For 14 crystals of space group R3m I computed the volume per atom and Debye temperature with GFN1-xTB in tblite. The table gives the results.

\begin{tabular}{lrr}
\hline
crystal & volume per atom (Å³) & elastic Debye temperature (K) \\
\hline
MgGa2O4 & 10.82 & 455 \\
Si4SnC5 & 11.66 & 791 \\
VGa3O7 & 11.88 & 337 \\
Ga6BiPO14 & 12.50 & 355 \\
GaAlP2 & 21.94 & 422 \\
Al2In3P4N & 22.60 & 306 \\
Ga2AsP & 23.16 & 321 \\
Al3In2As3P2 & 23.34 & 218 \\
AlInP2 & 23.79 & 333 \\
Ga5SbAs2P2 & 24.28 & 276 \\
AlGa3SbAs3 & 24.59 & 251 \\
Si7Sn3 & 24.97 & 335 \\
In5As2P3 & 27.12 & 220 \\
In5As3P2 & 27.40 & 203 \\
\hline
\end{tabular}

The Debye temperature and the volume per atom tend to run against each other: a higher Debye temperature mostly comes with a smaller volume per atom. One exception is Si7Sn3: its Debye temperature is higher than that of Al3In2As3P2 (335 K against 218 K), yet its volume per atom is larger (24.97 Å³ against 23.34 Å³). GaAlP2 likewise does not follow the tendency when compared with VGa3O7. Its Debye temperature is higher (422 K versus 337 K), but its volume per atom is larger (21.94 Å³ versus 11.88 Å³).